# Crystals that contain cadmium: mean nearest-neighbour distance and basal-plane Drude plasma energy

The table lists the mean nearest-neighbour distance and basal-plane Drude plasma energy of 6 crystals that contain cadmium, calculated with PBE in VASP. The formula alone fixes the mean atomic mass, so this column does not depend on the calculations.

| crystal | structure | mean nearest-neighbour distance (Å) | basal-plane Drude plasma energy (eV) | mean atomic mass (u) |
|---|---|---|---|---|
| Ti2Cd | I4/mmm | 2.8312 | 3.209 | 69 |
| Zr2Cd | I4/mmm | 3.0917 | 4.105 | 98 |
| HfCd | P4/nmm | 3.0674 | 4.768 | 145 |
| Hf2Cd | I4/mmm | 3.0675 | 3.785 | 156 |
| TiCd | P4/nmm | 2.8727 | 4.361 | 80 |
| Mg2CdAg3 | P-3m1 | 2.8632 | 7.806 | 81 |

Across the table, the basal-plane Drude plasma energy and the mean atomic mass vary without any evident connection. Of all entries, Mg2CdAg3 has the highest basal-plane Drude plasma energy, at 7.806 eV, and Ti2Cd the lowest basal-plane Drude plasma energy, at 3.209 eV.